In the table, 10 point defects in crystals that contain nitrogen appear with their maximum shift of a host atom and density of states near the Fermi level. Each value was calculated with LDA in VASP 6.6.1.

| crystal | crystal structure | defect | max. shift of a host atom (Å) | DOS within 0.4 eV of the Fermi level (states/eV per atom) |
|---|---|---|---|---|
| TaNbN2 | P-6m2 | Nb-on-Ta antisite, cell of 36 atoms | 0.01 | 0.10 |
| Nb3CN2 | R32 | C-on-N antisite, cell of 24 atoms | 0.01 | 0.44 |
| Ti4ZnSnN2 | P-6m2 | Zn-on-Sn antisite, cell of 32 atoms | 0.03 | 0.49 |
| ZrHfN2 | P-3m1 | N vacancy (next to 6 Zr), cell of 31 atoms | 0.04 | 0.29 |
| WMo3N4 | P-6m2 | N vacancy (next to 6 Mo), cell of 31 atoms | 0.06 | 0.41 |
| Ti3CN2 | P2_1/m | Ti vacancy (next to 2 C and 4 N), cell of 23 atoms | 0.08 | 0.25 |
| Ti2CN | R-3m | Ti vacancy, cell of 27 atoms | 0.09 | 0.22 |
| WMoN2 | P3m1 | Mo vacancy (site 1 of 2), cell of 31 atoms | 0.17 | 0.34 |
| In3As2N | P3m1 | In vacancy (next to 4 As), cell of 23 atoms | 0.51 | 0.29 |
| HfWN | P31m | Hf interstitial, cell of 28 atoms | 2.33 | 0.37 |

The highest density of states near the Fermi level in the table belonged to the Zn-on-Sn antisite in Ti4ZnSnN2, at 0.49 states/eV per atom, while the Nb-on-Ta antisite in TaNbN2 had the lowest density of states near the Fermi level, at 0.10 states/eV per atom. Comparing the columns for density of states near the Fermi level and maximum shift of a host atom revealed no clear tendency in either direction.